### Outward shift of the neighbours, maximum shift of a host atom and gap between filled and empty levels for point defects in crystals that contain germanium

The table lists 16 point defects in crystals that contain germanium. For each, it gives the outward shift of the neighbours, maximum shift of a host atom and gap between filled and empty levels. The values were calculated with PBEsol in VASP.

| crystal | crystal structure | defect | mean outward shift of neighbours (Å) | max. shift of a host atom (Å) | gap between filled and empty levels (eV) |
|---|---|---|---|---|---|
| Si6GeSn | P-42m | Ge vacancy, cell of 31 atoms | -0.322 | 0.57 | 0.00 |
| Si3Ge4 | R3m | Si vacancy (site 2 of 6), cell of 41 atoms | -0.354 | 0.40 | 0.00 |
| ZnGeP2 | I-42d | Zn-on-Ge antisite, cell of 32 atoms | 0.003 | 0.06 | 0.00 |
| ZnGeN2 | P3m1 | Zn vacancy, cell of 35 atoms | 0.043 | 0.10 | 0.00 |
| Si3Ge3N8 | Cc | N vacancy (site 2 of 8), cell of 27 atoms | -0.114 | 0.18 | 0.00 |
| ScGeSbTe4 | – | Te-on-Sc antisite, sheet, cell of 28 atoms | -0.017 | 1.15 | 0.00 |
| HfGe5N8 | I-4 | N vacancy (next to 3 Ge), cell of 27 atoms | -0.053 | 0.19 | 0.00 |
| Si3Ge | C2 | Si-on-Ge antisite, cell of 24 atoms | -0.034 | 0.04 | 0.04 |
| NaTaGeO5 | C2/c | Ta vacancy, cell of 31 atoms | -0.080 | 0.66 | 0.19 |
| SiGeN2O | Cm | N vacancy (next to 2 Ge and 1 Si), cell of 29 atoms | -0.109 | 0.25 | 0.27 |
| GeO2 | P3_221 | Ge vacancy, cell of 26 atoms | -0.209 | 0.63 | 0.35 |
| HfGeO4 | Cmmm | O vacancy (next to 1 Ge and 2 Hf), cell of 23 atoms | -0.121 | 0.53 | 1.76 |
| Mg2GeO4 | spinel | O vacancy, cell of 27 atoms | -0.160 | 0.16 | 2.09 |
| Al2Ga2GeO8 | C2/m | O vacancy (next to 1 Ga and 2 Ge), cell of 25 atoms | -0.107 | 0.32 | 2.54 |
| SiGe5N8 | Pm | Si-on-Ge antisite (site 5 of 5), cell of 28 atoms | -0.080 | 0.09 | 2.58 |
| Mg2SiGeO6 | R3 | O vacancy (site 1 of 2), cell of 39 atoms | -0.014 | 0.39 | 3.38 |

The mean gap between filled and empty levels was 1.51 eV for the 7 crystals that contain oxygen. It was 0.29 eV for all other crystals. No clear pattern connected gap between filled and empty levels with outward shift of the neighbours among these crystals.